## Exercise: density of states near the Fermi level and Fermi velocity for a set of crystals of space group F-43m that contain gold

Consider the following 14 crystals of space group F-43m that contain gold. Their density of states near the Fermi level and Fermi velocity were calculated using FLEUR at the PBE level, and the results are given in the table. All geometries were taken from earlier relaxations with PBEsol. The mean atomic mass is not a result of the calculations. It follows directly from the chemical formula.

| crystal | DOS within 0.2 eV of the Fermi level (states/eV per atom) | mean atomic mass (u) | mean Fermi velocity (×10⁵ m/s) |
|---|---|---|---|
| ZnNiAuRh | 1.023 | 106 | 1.87 |
| LaCdCuAu | 0.879 | 128 | 4.55 |
| MnInNiAu | 0.566 | 106 | 5.84 |
| NiCuAuSn | 0.464 | 109 | 7.12 |
| ZnNiCuAu | 0.443 | 96 | 7.49 |
| MgAgAuSn | 0.307 | 112 | 8.82 |
| AgAu2Sn | 0.266 | 155 | 9.39 |
| Li2AuGe | 0.255 | 71 | 9.77 |
| Li2GaAu | 0.292 | 70 | 10.44 |
| Li2AuSn | 0.250 | 82 | 10.55 |
| CdAu2Sn | 0.359 | 156 | 11.53 |
| LiTlCuAu | 0.271 | 118 | 11.78 |
| LiAlCuAu | 0.260 | 74 | 11.78 |
| InCu2Au | 0.264 | 110 | 12.85 |

No crystal in the table exceeds the Fermi velocity of InCu2Au, which is 12.85 ×10⁵ m/s, and none falls below that of ZnNiAuRh, which is 1.87 ×10⁵ m/s. The density of states near the Fermi level and the Fermi velocity broadly move in opposite directions: the crystals with a higher density of states near the Fermi level are, for the most part, those with a lower Fermi velocity.

This does not hold for every pair. Although the density of states near the Fermi level of CdAu2Sn (0.359 states/eV per atom) is higher than that of AgAu2Sn (0.266 states/eV per atom), the Fermi velocity of CdAu2Sn is higher: 11.53 ×10⁵ m/s against 9.39 ×10⁵ m/s. Taking the 4 crystals that contain nickel on their own, we find a mean Fermi velocity of 5.58 ×10⁵ m/s. For the remainder the mean is 10.15 ×10⁵ m/s.

We cannot tell from such calculations whether every crystal here can be made, and some are known only on paper.